Germanium-doped crystals that contain silicon: density of states near the Fermi level and distance to the site's neighbours

The table lists 9 germanium-doped crystals that contain silicon. For each, it gives the density of states near the Fermi level and distance to the site's neighbours. All values were calculated with PBEsol in the unnamed plane-wave code.

```
crystal	crystal structure	defect	DOS within 0.4 eV of the Fermi level (states/eV per atom)	mean distance to neighbours (Å)
Hf3Si2	P4/mbm	Ge-doped, cell of 30 atoms	0.651	2.740
Zr5Si3	P6_3/mcm	Ge-doped, cell of 48 atoms	0.516	2.922
FeSi	CsCl type	Ge-doped, cell of 32 atoms	0.497	2.394
ZrTiSi2	Pmn2_1	Ge-doped, cell of 32 atoms	0.367	2.662
ZrTi2NbSi8	Cm	Ge-doped, cell of 48 atoms	0.341	2.554
Nb2Si3C5	P3m1	Ge-doped, cell of 40 atoms	0.338	2.412
Nb2WSi3C6	P3m1	Ge-doped, cell of 48 atoms	0.286	2.202
NiSi	Pnma	Ge-doped, cell of 32 atoms	0.269	2.458
Si4PbC5	R3m	Ge-doped, cell of 40 atoms	0.044	1.997
```

Ge-doped Zr5Si3 has the largest distance to the site's neighbours in the table, at 2.922 Å. Ge-doped Si4PbC5 has the smallest, at 1.997 Å. The density of states near the Fermi level and the distance to the site's neighbours tend to rise together. A higher density of states near the Fermi level usually comes with a larger distance to the site's neighbours. Some crystals may not follow. Not every pair fits. Ge-doped FeSi has the higher density of states near the Fermi level, 0.497 states/eV per atom compared with 0.341 states/eV per atom for Ge-doped ZrTi2NbSi8. Its distance to the site's neighbours, 2.394 Å, is smaller than the 2.554 Å of Ge-doped ZrTi2NbSi8. Consider the crystals that contain carbon. There are 3 of them. On average their distance to the site's neighbours is 2.204 Å, against 2.622 Å for the others.